Exercise: comparing longitudinal speed of sound, elastic constant C12 and Young's modulus across crystals that contain oxygen

The table below lists the longitudinal speed of sound, elastic constant C12 and Young's modulus of 7 crystals that contain oxygen, all calculated with PET-OMAD-S in UPET.

```
crystal     structure  longitudinal speed of sound (km/s)  C12 (GPa)  Young's modulus (GPa)
Cu2O            Pn-3m                               4.537        124                     12
Ba3In2O5F2     I4/mmm                               4.706         85                     96
Ba2ZnTeO6       Fm-3m                               5.543         98                    162
Sr6TiO8         Fm-3m                               6.205         52                    158
InPO4        I4_1/amd                               6.657         41                    164
InBO3            R-3c                               6.881        134                    193
BeO          wurtzite                              11.511        125                    350
```

The Young's modulus ranges from 12 GPa for Cu2O up to 350 GPa for BeO. Crystals with a higher Young's modulus mostly have a higher longitudinal speed of sound as well. A case that runs against it is Ba2ZnTeO6, whose Young's modulus of 162 GPa exceeds the 158 GPa of Sr6TiO8, while its longitudinal speed of sound of 5.543 km/s is lower than the value for Sr6TiO8, 6.205 km/s.